**Fermi velocity, density of states near the Fermi level and lattice parameter c of crystals of the WC type**

I calculated the Fermi velocity, density of states near the Fermi level and lattice parameter c of 8 crystals of the WC type with OFR2, using VASP 6.6.1, and the values are collected in the table below. The column with the mean atomic mass is taken from the formula, not from the calculations.

\begin{tabular}{lrrrr}
\hline
crystal & mean Fermi velocity (×10⁵ m/s) & DOS within 0.2 eV of the Fermi level (states/eV per atom) & c (Å) & mean atomic mass (u) \\
\hline
NbC & 3.6 & 0.829 & 2.86 & 52.5 \\
TiTe & 2.0 & 0.314 & 3.62 & 87.7 \\
IrRu & 5.5 & 0.894 & 4.31 & 146.6 \\
TaC & 3.7 & 0.838 & 2.87 & 96.5 \\
WN & 7.1 & 0.511 & 2.89 & 98.9 \\
ZrTe & 2.7 & 0.152 & 3.85 & 109.4 \\
MoN & 6.2 & 0.549 & 2.84 & 55.0 \\
LuTe & 3.7 & 1.006 & 3.94 & 151.3 \\
\hline
\end{tabular}

The spread in lattice parameter c is set by IrRu, at 4.31 Å, and MoN, at 2.84 Å. Where the lattice parameter c is larger, the mean atomic mass is mostly higher as well.

An exception I noticed is NbC: its lattice parameter c of 2.86 Å is above the 2.84 Å of MoN, but its mean atomic mass, 52.5 u, is lower than the 55.0 u I get for MoN. Although NbC and TaC are about level in lattice parameter c, at 2.86 Å and 2.87 Å, they are well apart in mean atomic mass, at 52.5 u and 96.5 u.